Calculated with PBEsol in Quantum ESPRESSO, the band gaps of 16 crystals of two elements are collected in the table below. The geometries used here were relaxed with rev-vdW-DF2 in an earlier step. The mean atomic mass comes from the chemical formula, not from the calculations.

| crystal | mean atomic mass (u) | band gap (eV) |
|---|---|---|
| Si5O6 (P2_1/c) | 21 | 0.00 |
| BSb (Fmm2) | 66 | 0.00 |
| BP (Fmm2) | 21 | 0.00 |
| BAs (Fmm2) | 43 | 0.00 |
| PbS (P6_3mc) | 120 | 0.21 |
| WTe2 (P6_3/mmc) | 146 | 0.72 |
| PbS (Cmcm) | 120 | 0.99 |
| GeS (Pnma) | 52 | 1.02 |
| PbO (P4/nmm) | 112 | 1.24 |
| SiC (zinc blende) | 20 | 1.25 |
| SiC (P-6m2) | 20 | 1.59 |
| Ge5O6 (P2_1/c) | 42 | 2.06 |
| SiC (wurtzite) | 20 | 2.13 |
| BN (Fmm2) | 12 | 3.31 |
| BN (P6_3/mmc) | 12 | 3.44 |
| BN (P-6m2) | 12 | 4.24 |

- PbO and SiC (zinc blende) have nearly the same band gap, 1.24 eV and 1.25 eV, but clearly different mean atomic masses: 112 u and 20 u.
- Where the band gap is larger, the mean atomic mass is usually lower.
- PbO and Si5O6 run against this tendency: PbO has the larger band gap (1.24 eV against 0.00 eV), yet its mean atomic mass is higher, 112 u against 21 u.
- The 3 crystals that contain nitrogen have a mean band gap of 3.66 eV, the others one of 0.86 eV.

Band gaps from PBEsol typically fall short of measured values.